This table gives 9 crystals of space group P3m1 that contain hydrogen with their volume per atom, formation energy and density, calculated in the unnamed plane-wave code with r2SCAN.

| crystal | volume per atom (Å³) | formation energy (eV/atom) | density (g/cm³) |
|---|---|---|---|
| RbGaSbH | 26.4 | −0.43 | 4.377 |
| SrCdSnH2 | 19.4 | −0.36 | 5.489 |
| KErZnH6 | 10.3 | −0.27 | 4.959 |
| Sr4AlGa3Si4H4 | 18.8 | −0.52 | 3.875 |
| KLuMgH6 | 10.3 | −0.27 | 4.388 |
| Sr4Al3GaSi4H4 | 19.0 | −0.52 | 3.367 |
| La2HSeSF | 19.8 | −2.60 | 5.729 |
| KLuCdH6 | 11.1 | −0.09 | 5.527 |
| KLaZnH6 | 11.2 | −0.34 | 4.106 |

On the whole, formation energy runs against volume per atom: the larger the volume per atom, the lower the formation energy, with exceptions. One exception: the volume per atom of SrCdSnH2 is larger than that of Sr4AlGa3Si4H4, 19.4 Å³ against 18.8 Å³, yet its formation energy, −0.36 eV/atom, is higher than −0.52 eV/atom. Some of these crystals exist only on paper, and calculations of this kind do not show which ones can be made.